In this exercise we work with 11 point defects in crystals that contain silicon, whose defect formation energy and maximum gap near the Fermi level were computed at the r2SCAN level in GPAW.

```json
[
  {"crystal": "SiGeN2O", "crystal structure": "Cc", "defect": "Si-on-Ge antisite, cell of 30 atoms", "defect formation energy (eV)": -2.771, "max. gap near the Fermi level (eV)": 4.56},
  {"crystal": "Si2N2O", "crystal structure": "Cmc2_1", "defect": "Si vacancy, cell of 29 atoms", "defect formation energy (eV)": 12.924, "max. gap near the Fermi level (eV)": 4.12},
  {"crystal": "Si3GeO8", "crystal structure": "C2", "defect": "Cu interstitial, cell of 25 atoms", "defect formation energy (eV)": 3.147, "max. gap near the Fermi level (eV)": 1.90},
  {"crystal": "Si3Ge3N8", "crystal structure": "P-6", "defect": "Si-on-N antisite (next to 3 Si), cell of 28 atoms", "defect formation energy (eV)": 7.958, "max. gap near the Fermi level (eV)": 1.09},
  {"crystal": "HfSiC2", "crystal structure": "P3m1", "defect": "Si-on-C antisite (next to 1 Hf and 3 Si), cell of 32 atoms", "defect formation energy (eV)": 1.796, "max. gap near the Fermi level (eV)": 0.68},
  {"crystal": "SiGe", "crystal structure": "wurtzite", "defect": "Si-on-Ge antisite, cell of 36 atoms", "defect formation energy (eV)": 0.024, "max. gap near the Fermi level (eV)": 0.65},
  {"crystal": "SiC", "crystal structure": "P6_3mc", "defect": "Si vacancy (site 1 of 3), cell of 47 atoms", "defect formation energy (eV)": 6.567, "max. gap near the Fermi level (eV)": 0.65},
  {"crystal": "SiGe5N8", "crystal structure": "Pm", "defect": "N vacancy (site 5 of 8), cell of 27 atoms", "defect formation energy (eV)": 2.889, "max. gap near the Fermi level (eV)": 0.61},
  {"crystal": "Si4Ge5Sn", "crystal structure": "Imm2", "defect": "Sn-on-Ge antisite (site 5 of 5), cell of 30 atoms", "defect formation energy (eV)": 0.318, "max. gap near the Fermi level (eV)": 0.45},
  {"crystal": "Si5GeSn2", "crystal structure": "P-42m", "defect": "Si interstitial, cell of 33 atoms", "defect formation energy (eV)": 3.911, "max. gap near the Fermi level (eV)": 0.39},
  {"crystal": "SiGe7", "crystal structure": "P3m1", "defect": "Si-on-Ge antisite (site 7 of 7), cell of 32 atoms", "defect formation energy (eV)": -0.151, "max. gap near the Fermi level (eV)": 0.34}
]
```

Reading down the column, the Si-on-Ge antisite in SiGeN2O has the largest maximum gap near the Fermi level, 4.56 eV, and the Si-on-Ge antisite in SiGe7 the smallest, 0.34 eV. No clear connection between maximum gap near the Fermi level and defect formation energy can be read from these values. The 3 crystals that contain oxygen have a mean maximum gap near the Fermi level of 3.53 eV. The others average 0.61 eV. For these neutral defects, the energies correspond to exchanging atoms with the pure elements.